## Effective hole masses of crystals that contain oxygen

We calculated effective hole masses for 8 crystals that contain oxygen with PBE, running CP2K. The values follow. Before these calculations, all structures had been relaxed with LDA. The mean atomic masses are fixed by the formulas and were not calculated.

```
crystal    structure  mean atomic mass (u)  hole mass (mₑ)
LaLuO3          P3m1                 72.38            1.14
ZrHfO4        P2_1/c                 55.62            1.88
CaHfO3          Pnma                 53.31            0.88
LaScO3          P3m1                 46.37            1.98
MgCdGe2O4       P4mm                 43.25            0.98
LuYAl2O6       I-42m                 41.38            1.00
Li2TaNbO6        R-3                 38.37            1.63
TiSi3O8          R3m                 21.68            1.45
```

The largest effective hole mass is that of LaScO3, at 1.98 mₑ, and the smallest is that of CaHfO3, at 0.88 mₑ. Effective hole mass and mean atomic mass show no clear relation in this table.

Whether every crystal here can actually be made is not shown by calculations of this kind. Some exist only on paper.